### Table of band gap, electron affinity and surface energy for films with (11-20) faces

Below are 10 films with (11-20) faces with their band gap, electron affinity and surface energy, each calculated with PBE using GPAW 26.7.0.

```
crystal          crystal structure    film  band gap (eV)  electron affinity (eV)  surface energy (J/m²)
CaIF(11-20)               P6_3/mmc  11.0 Å            3.7                    2.14                   0.12
MnCdTe2(11-20)                 R3m   9.2 Å            0.5                    4.24                   0.25
Si2GeC(11-20)                 P3m1   8.7 Å            0.0                    4.38                   0.20
PbClF(11-20)              P6_3/mmc   6.4 Å            3.3                    2.87                   0.27
Cd3TeSeS(11-20)               P3m1   8.8 Å            1.3                    4.26                   0.21
ScAgS2(11-20)                  R3m   5.6 Å            1.6                    4.05                   0.52
GaCuAsBr(11-20)                R3m   8.1 Å            1.3                    3.83                   0.29
Li3As(11-20)                P6/mmm  11.3 Å            0.9                    3.10                   0.52
CdHgTeS(11-20)                 R3m   6.7 Å            1.2                    4.18                   0.17
SrGaSiH(11-20)                P3m1   8.4 Å            0.7                    3.36                   0.78
```

Knowing the surface energy of a crystal here says little about its electron affinity. At 0.78 J/m², the surface energy of SrGaSiH(11-20) is the highest in the table. The lowest surface energy belongs to CaIF(11-20), with 0.12 J/m².